For 9 crystals that contain aluminium, the table gives the maximum atomic spin moments as calculated with HSE06 in VASP. We take the structures from an earlier relaxation with PBE. Unlike the other values, the mean atomic mass follows directly from the formula.

```
crystal	structure	max. spin moment of an atom (μB)	mean atomic mass (u)
AlFeF5	Immm	3.75	25
V4AlS8	F-43m	1.43	37
AlFeAsN	P3m1	3.89	43
Ba4Nb2AlFeO12	Amm2	4.20	50
BaEuAl8	Cmmm	6.72	51
AlFeBi2O6	R3	4.20	60
V4AlSe8	F-43m	1.55	66
AlFe2W	I4/mmm	2.43	81
V4AlTe8	F-43m	2.11	96
```

Of all crystals in the table, BaEuAl8 has the largest maximum atomic spin moment (6.72 μB) and V4AlS8 the smallest (1.43 μB). The mean atomic mass does not follow the maximum atomic spin moment in any clear way here.